For this part of the work we calculated the minimum direct gap, electron affinity and ionisation energy of 6 films with (110) faces, using PBE0@PBE as implemented in GPAW, and the results are collected in the table below. All calculations start from structures that had previously been relaxed with LDA.

| crystal | crystal structure | film | minimum direct gap (eV) | electron affinity (eV) | ionisation energy (eV) |
|---|---|---|---|---|---|
| In2SbAs(110) | – | 9 Å, As at the surface | 1.8 | 3.56 | 5.353 |
| GaSb(110) | zinc blende | 4.3 Å | 2.6 | 3.27 | 5.456 |
| Si4SO7(110) | – | 12 Å, S at the surface | 5.3 | 3.12 | 8.325 |
| GaN(110) | zinc blende | 9.5 Å | 3.6 | 3.35 | 6.989 |
| IrSbS(110) | Pmn2_1 | 12.1 Å | 1.4 | 4.30 | 5.685 |
| BaS(110) | rock salt | 4.4 Å | 4.0 | 1.00 | 5.024 |

The largest minimum direct gap in the table belongs to Si4SO7(110) (5.3 eV), and the smallest to IrSbS(110) (1.4 eV). There is a general tendency for the minimum direct gap to be smaller where the electron affinity is larger, even if not every crystal follows it. Against this trend, Si4SO7(110) combines a larger electron affinity than BaS(110) (3.12 eV versus 1.00 eV) with a minimum direct gap that is larger (5.3 eV versus 4.0 eV). The 3 crystals that contain antimony have a mean minimum direct gap of 1.9 eV, against 4.3 eV for the remaining ones.